The following 7 crystals that contain indium are shown with elastic constant C44, minimum optical phonon frequency and bulk modulus. The calculations used PET-MAD-S 1.6 and were run in UPET 0.3.1. The mean atomic mass needs no calculation. The formula alone fixes it.

```
crystal     structure  C44 (GPa)  mean atomic mass (u)  min. optical phonon at Γ (cm⁻¹)  bulk modulus (GPa)
GaInSe2        P4/mmm         21                    86                           -38.53                  54
AlInAg2Te4        I-4         20                   108                            30.99                  43
In5As3P2          R3m         23                    86                            32.18                  59
In2CuAsS2       I-4m2         35                    72                            50.89                  64
Lu6ZnInC2      P4/mmm         64                   125                            62.89                  94
Ti4AlInC2       P-6m2        105                    45                            87.05                 133
Sc3AlInN5         R3m        124                    35                           108.60                 209
```

Here the elastic constant C44 and the bulk modulus put the crystals in one and the same order. The bulk modulus is highest for Sc3AlInN5 (209 GPa) and lowest for AlInAg2Te4 (43 GPa).

The phonon table gives imaginary frequencies with a minus sign. A structure with such a frequency is not stable in this form.